Calculations with SevenNet-0 in SevenNet 0.13.0 supplied the distance to the site's neighbours, substitution energy and change in volume per atom shown for the 7 point defects in crystals that contain oxygen in this table.

```json
[
  {"crystal": "InCuO2", "crystal structure": "R-3m", "defect": "Ga-doped, cell of 28 atoms", "mean distance to neighbours (Å)": 2.045, "substitution energy (eV)": -0.5, "change in volume (%)": -2.85},
  {"crystal": "CdO", "crystal structure": "rock salt", "defect": "Ga-doped, cell of 32 atoms", "mean distance to neighbours (Å)": 2.091, "substitution energy (eV)": -1.1, "change in volume (%)": -1.76},
  {"crystal": "CaCu2O3", "crystal structure": "Pmmn", "defect": "N-doped, cell of 48 atoms", "mean distance to neighbours (Å)": 1.802, "substitution energy (eV)": 3.6, "change in volume (%)": -0.35},
  {"crystal": "Mg3ZnO4", "crystal structure": "P2/m", "defect": "Cu-doped, cell of 32 atoms", "mean distance to neighbours (Å)": 2.157, "substitution energy (eV)": 1.8, "change in volume (%)": -0.21},
  {"crystal": "HfNb3O8", "crystal structure": "Immm", "defect": "N-doped, cell of 24 atoms", "mean distance to neighbours (Å)": 2.074, "substitution energy (eV)": 3.0, "change in volume (%)": 0.44},
  {"crystal": "ThO2", "crystal structure": "fluorite", "defect": "F-doped, cell of 24 atoms", "mean distance to neighbours (Å)": 2.514, "substitution energy (eV)": 0.9, "change in volume (%)": 0.63},
  {"crystal": "TiZnO3", "crystal structure": "R3c", "defect": "Cd-doped, cell of 40 atoms", "mean distance to neighbours (Å)": 2.311, "substitution energy (eV)": 0.8, "change in volume (%)": 1.51}
]
```

As a rule, though with exceptions, a crystal whose distance to the site's neighbours is larger also has a larger change in volume per atom. Compare Ga-doped InCuO2 with N-doped CaCu2O3. The former has the larger distance to the site's neighbours, 2.045 Å against 1.802 Å, but its change in volume per atom is smaller, -2.85 % against -0.35 %. The largest distance to the site's neighbours in the set belongs to F-doped ThO2 (2.514 Å), and the smallest belongs to N-doped CaCu2O3 (1.802 Å).